Using VASP 6.6.1 with PBE, the substitution energy and maximum gap near the Fermi level were calculated for 13 point defects in crystals that contain sulfur, and the table below gives the values.

| crystal | crystal structure | defect | substitution energy (eV) | max. gap near the Fermi level (eV) |
|---|---|---|---|---|
| PbS | rock salt | Cl-doped, cell of 32 atoms | -0.2 | 0.3 |
| Cd3SeS2 | P3m1 | As-doped, cell of 36 atoms | 1.9 | 0.4 |
| CdZnS2 | P-4m2 | Ag-doped, cell of 32 atoms | 1.9 | 1.2 |
| AlInCu2S4 | I-4 | Co-doped, cell of 32 atoms | 1.0 | 0.4 |
| ZnCdSeS | P3m1 | Ga-doped, cell of 32 atoms | 0.6 | 0.8 |
| ZnCd2S3 | P3m1 | Mg-doped, cell of 24 atoms | -1.6 | 1.3 |
| Sc2CdS4 | I-4 | Pb-doped, cell of 35 atoms | 4.0 | 1.3 |
| MgZn2HgS4 | P3m1 | Cl-doped, cell of 32 atoms | 0.3 | 1.0 |
| Cd2SeS | P3m1 | Cl-doped, cell of 36 atoms | 0.3 | 0.6 |
| SrLiSbS3 | P2_1/c | Co-doped, cell of 24 atoms | 2.8 | 0.3 |
| Pt4Se7S | – | V-doped, sheet, cell of 24 atoms | -0.4 | 0.6 |
| Al2S3 | P6_1 | P-doped, cell of 30 atoms | 2.5 | 1.7 |
| SnS2 | Fd-3m | Sb-doped, cell of 24 atoms | 0.9 | 0.4 |

Here, maximum gap near the Fermi level and substitution energy vary without any clear connection between them. The 4 crystals that contain zinc have a mean maximum gap near the Fermi level of 1.1 eV, the others one of 0.7 eV. All defects considered here are neutral. Their energies refer to atoms exchanged with the pure elements.